The table gives density, formation energy and volume per atom of 10 crystals that contain sulfur. These are calculated values, obtained with PBE+D3(BJ) in Quantum ESPRESSO. The mean atomic mass is not a calculated result. It follows from the formula.

```
crystal,density (g/cm³),mean atomic mass (u),formation energy (eV/atom),volume per atom (Å³)
CaS (rock salt),2.7,36.07,-2.3561,22.3
SrBiS2F (P4/nmm),5.6,75.94,-1.9228,22.5
In2Se2S (P3m1),5.7,83.93,-0.5321,24.5
In2SeS (P6_3mc),5.1,85.17,-0.5320,27.8
Ga2In2Se3S (P3m1),5.1,79.76,-0.5150,26.0
In4TeSe2S (P3m1),5.4,97.11,-0.4331,30.0
Bi2Sb2Se5S (C2/m),6.8,108.84,-0.3462,26.7
Ga4Tl4Se7S (P3m1),6.4,105.08,-0.3158,27.2
Bi2Sb2Te2Se3S (Pm),6.9,118.57,-0.3010,28.3
BiS2 (P6_3/mmc),6.4,91.03,-0.0587,23.7
```

The volume per atom of In4TeSe2S is the largest in the set (30.0 Å³). The volume per atom of CaS is the smallest (22.3 Å³). In most cases, a higher mean atomic mass goes with a larger volume per atom. Bi2Sb2Se5S and In2SeS do not fit. With 108.84 u against 85.17 u, Bi2Sb2Se5S has the higher mean atomic mass. Its volume per atom, 26.7 Å³, is nonetheless smaller than that of In2SeS, 27.8 Å³. The same kind of exception occurs for BiS2 and Ga2In2Se3S. BiS2 has the higher mean atomic mass, 91.03 u compared with 79.76 u. Its volume per atom, however, is smaller, 23.7 Å³ compared with 26.0 Å³. Mean volume per atom: 27.2 Å³ for the 7 crystals that contain selenium, 22.8 Å³ for the rest.